Computed lattice parameter a, formation energy and density of selected crystals of space group P-62m that contain germanium

Listed below are the lattice parameter a, formation energy and density of 7 crystals of space group P-62m that contain germanium. All values were obtained from MACE-MPA-0 calculations in MACE.

```
crystal,a (Å),formation energy (eV/atom),density (g/cm³)
Y10Si3Ge3,8.479,-0.78,4.961
La10Si3Ge3,8.938,-0.64,5.984
Pd2Ge,6.729,-0.54,10.211
Ni2Ge,6.654,-0.30,8.815
NbCrGe,6.724,-0.28,8.082
Fe6Ge2B,6.378,-0.15,8.089
PdWGe,6.427,0.06,13.409
```

For most pairs of crystals in the table, the one with the larger lattice parameter a has the lower formation energy. Although the lattice parameter a of La10Si3Ge3 (8.938 Å) is larger than that of Y10Si3Ge3 (8.479 Å), the formation energy of La10Si3Ge3 (-0.64 eV/atom) is higher than that of Y10Si3Ge3 (-0.78 eV/atom). With 8.938 Å, the lattice parameter a of La10Si3Ge3 is the largest in the set. With 6.378 Å, that of Fe6Ge2B is the smallest.